**A table of band gaps for crystals of space group P4_2/mnm**

Using GPAW 26.7.0 with PBE, the band gaps were calculated for 6 crystals of space group P4_2/mnm, and the table below gives the values. Before these calculations, all structures were relaxed with r2SCAN. Unlike the other columns, the mean atomic mass is not calculated but follows directly from the formula.

| crystal | band gap (eV) | mean atomic mass (u) |
|---|---|---|
| BeO | 7.29 | 13 |
| BeS | 4.68 | 21 |
| BeSe | 4.11 | 44 |
| ZnS | 2.29 | 49 |
| MgSb2O6 | 1.27 | 40 |
| In3Ru | 0.25 | 111 |

Of all the entries, BeO reaches the largest band gap and In3Ru the smallest band gap, at 7.29 eV and 0.25 eV respectively. Where the band gap is larger, the mean atomic mass is mostly lower. Against this trend, BeSe has a larger band gap than MgSb2O6 (4.11 eV and 1.27 eV), but a mean atomic mass that is higher, 44 u as opposed to 40 u. The band gap decreases steadily through BeO 7.29 eV, BeS 4.68 eV, BeSe 4.11 eV, where a single element descends its group. Taken on their own, the 3 crystals that contain beryllium give a mean band gap of 5.36 eV, against 1.27 eV for the rest.

It is common for PBE to give band gaps smaller than those measured.